## Elemental crystals: volume per atom and minimum optical phonon frequency

Here 11 elemental crystals are set side by side by their volume per atom and minimum optical phonon frequency. Every value was computed with r2SCAN using VASP.

| crystal | structure | volume per atom (Å³) | min. optical phonon at Γ (cm⁻¹) |
|---|---|---|---|
| B | R-3m | 7.23 | 487 |
| Tl | hcp | 30.25 | 29 |
| Ge | Ia-3 | 21.18 | 90 |
| Au | P6_3/mmc | 17.59 | 24 |
| Sb | R-3m | 31.48 | 113 |
| Sn | I4_1/amd | 27.50 | 48 |
| Ir | R-3m | 14.34 | 100 |
| Ag | P6_3/mmc | 17.34 | 50 |
| Si | Cmcm | 21.65 | 59 |
| Si | C2/m | 20.90 | 99 |
| Te | P3_221 | 36.14 | 82 |

The volume per atom and the minimum optical phonon frequency show no clear connection in this table. At one end of the range stands Te, whose volume per atom of 36.14 Å³ is the largest here. At the other end is B, with 7.23 Å³.